**Density of states near the Fermi level and work function of films with (101) faces**

We used VASP with PBE to calculate the density of states near the Fermi level and work function of 12 films with (101) faces, and the table summarizes what came out.

```
crystal        crystal structure                     film  DOS within 0.2 eV of the Fermi level (states/eV per atom)  work function (eV)
ZrH(101)                P4_2/mmc                   10.9 Å                                                        0.8                 3.9
ZnIn2(101)                I4/mcm                   10.8 Å                                                        0.5                 3.9
Sr2Cu6P5(101)             I4/mmm                   12.2 Å                                                        0.3                 4.0
Ta2Ni(101)                I4/mcm                    9.6 Å                                                        1.1                 4.3
SrNi2As2(101)             I4/mmm                   11.6 Å                                                        0.7                 4.4
SrRh2Ge2(101)             I4/mmm                    3.9 Å                                                        0.8                 4.4
ZnPd(101)                      –   9 Å, Zn at the surface                                                        0.3                 4.6
AlNiRu2(101)                   –   8 Å, Al at the surface                                                        1.2                 4.7
FeNi(101)                 P4/mmm                    8.2 Å                                                        0.9                 4.9
CuAgAu2(101)                   –  10 Å, Cu at the surface                                                        0.3                 4.9
PdPt(101)                      –  11 Å, Pd at the surface                                                        2.0                 5.4
AgAu2Pt(101)                   –  10 Å, Pt at the surface                                                        0.5                 5.4
```

We see no clear connection between the density of states near the Fermi level and the work function among these crystals.